Change in volume per atom and distance to the site's neighbours of point defects in crystals that contain oxygen

For 10 point defects in crystals that contain oxygen, the change in volume per atom and distance to the site's neighbours given below were calculated with CHGNet 0.3.0, using the chgnet package.

| crystal | crystal structure | defect | change in volume (%) | mean distance to neighbours (Å) |
|---|---|---|---|---|
| Ba5Ta4O15 | P-3m1 | As-doped, cell of 24 atoms | 8.090 | 2.49 |
| LiCrO2 | R-3m | P-doped, cell of 28 atoms | 5.330 | 2.33 |
| CaTiO3 | Pnma | P-doped, cell of 40 atoms | 5.198 | 2.27 |
| RuO2 | rutile | 25% F | 4.737 | 2.15 |
| SrCu2O3 | Cmmm | 16.7% F | 2.147 | 2.14 |
| NaCrO2 | R-3m | F-doped, cell of 28 atoms | 2.132 | 2.20 |
| SiO2 | Ima2 | 6.25% N | 1.807 | 1.67 |
| ThTi2O6 | C2/c | 12.5% In | 1.709 | 2.15 |
| Ga2O3 | C2/m | Fe-doped, cell of 40 atoms | 0.319 | 2.05 |
| BiFeO3 | R3c | Co-doped, cell of 30 atoms | 0.231 | 2.13 |

Crystals with a larger change in volume per atom generally have a larger distance to the site's neighbours as well. Contrary to this tendency, the distance to the site's neighbours of SiO2 with 6.25% N (1.67 Å) is smaller than that of Co-doped BiFeO3 (2.13 Å), even though the change in volume per atom of SiO2 with 6.25% N (1.807 %) is larger than that of Co-doped BiFeO3 (0.231 %).